**Calculated density of states near the Fermi level and volume per atom for crystals that contain gallium**

Calculations with PBE+D3(BJ), performed in CP2K, provide the density of states near the Fermi level and volume per atom of the 16 crystals that contain gallium tabulated below.

| crystal | structure | DOS within 0.2 eV of the Fermi level (states/eV per atom) | volume per atom (Å³) |
|---|---|---|---|
| Ga2InAsN2 | I-4m2 | 0.129 | 16.55 |
| Li2Al3Ga | Pmmm | 0.329 | 16.77 |
| Ga4SbPN2 | I-42m | 0.206 | 17.38 |
| GaAlAs2 | R-3m | 0.494 | 18.58 |
| GaAs | rock salt | 0.549 | 18.89 |
| GaInAsN | P3m1 | 0.109 | 19.32 |
| Sr2Al5Ga3 | P2 | 0.227 | 21.24 |
| LaAl2Ga2 | P-3m1 | 0.455 | 22.40 |
| GaAlSb2 | R-3m | 0.552 | 23.49 |
| GaSb | rock salt | 0.565 | 23.64 |
| GaSb | P4/mmm | 0.467 | 23.75 |
| GaSbP2 | P-4m2 | 0.487 | 24.43 |
| Ga2BSb3 | P3m1 | 0.039 | 25.36 |
| ZnGaHgSb2 | P2/m | 0.399 | 25.41 |
| GaInBiP | R3m | 0.054 | 28.77 |
| GaBi | zinc blende | 0.102 | 32.61 |

The density of states near the Fermi level ranges from 0.039 states/eV per atom for Ga2BSb3 to 0.565 states/eV per atom for GaSb (rock salt). For the crystals considered here, the density of states near the Fermi level and the volume per atom vary largely independently of each other. Separating out the 3 crystals that contain indium gives a mean density of states near the Fermi level of 0.097 states/eV per atom for this subset and 0.375 states/eV per atom for the others. Not all of these crystals need exist in practice. Calculations of this kind cannot show whether they can be made, and some exist only on paper.